Films with (100) faces compared by ionisation energy, band gap and electron affinity

Each row of the table belongs to one of 13 films with (100) faces and shows its ionisation energy, band gap and electron affinity, as CP2K calculates them with LDA. The crystal structures come from an earlier relaxation with PBEsol.

```
crystal          crystal structure    film  ionisation energy (eV)  band gap (eV)  electron affinity (eV)
GaAlN2(100)                  P-4m2   4.7 Å                    5.58           1.31                    4.27
KLaTiO4(100)                P4/nmm   3.8 Å                    5.63           3.56                    2.07
InAlN2(100)                 Pmn2_1   9.9 Å                    5.87           1.34                    4.52
In3SbP2(100)                 I-4m2   4.3 Å                    4.92           0.96                    3.96
TiO2(100)                 P4_2/mnm   4.6 Å                    8.30           3.21                    5.10
Ag5Br2Cl3(100)                Immm   7.8 Å                    5.89           0.79                    5.11
Sc2Al2InN5(100)               C2/m   8.8 Å                    4.27           0.22                    4.05
ZrSe2(100)                  P2_1/c  19.2 Å                    5.73           0.22                    5.52
GeO2(100)                     Pbcn   6.5 Å                    8.69           1.81                    6.88
AlIn2As3(100)                 Imm2   6.3 Å                    5.15           0.37                    4.79
Al4GaP5(100)                  Imm2   3.9 Å                    6.13           2.15                    3.98
Si2GeC(100)                 Pmn2_1   6.8 Å                    4.94           0.34                    4.61
ZrO2(100)                 P4_2/mnm   9.7 Å                    7.92           3.85                    4.07
```

In most cases, a crystal with a higher ionisation energy also shows a larger band gap. Compare ZrSe2(100) with In3SbP2(100): the ionisation energy is 5.73 eV for ZrSe2(100) and 4.92 eV for In3SbP2(100), while the band gap is 0.22 eV and 0.96 eV. So the crystal with the higher ionisation energy here has the smaller band gap.

Compare Ag5Br2Cl3(100) with KLaTiO4(100) as well. Here the higher ionisation energy belongs to Ag5Br2Cl3(100) (5.89 eV, while KLaTiO4(100) has 5.63 eV), and still Ag5Br2Cl3(100) shows a smaller band gap, namely 0.79 eV against 3.56 eV. Compare GaAlN2(100) and KLaTiO4(100): the ionisation energy is 5.58 eV and 5.63 eV, nearly equal, while the band gap is 1.31 eV and 3.56 eV. The mean band gap is 3.11 eV among the 4 crystals that contain oxygen, compared with 0.86 eV among the others.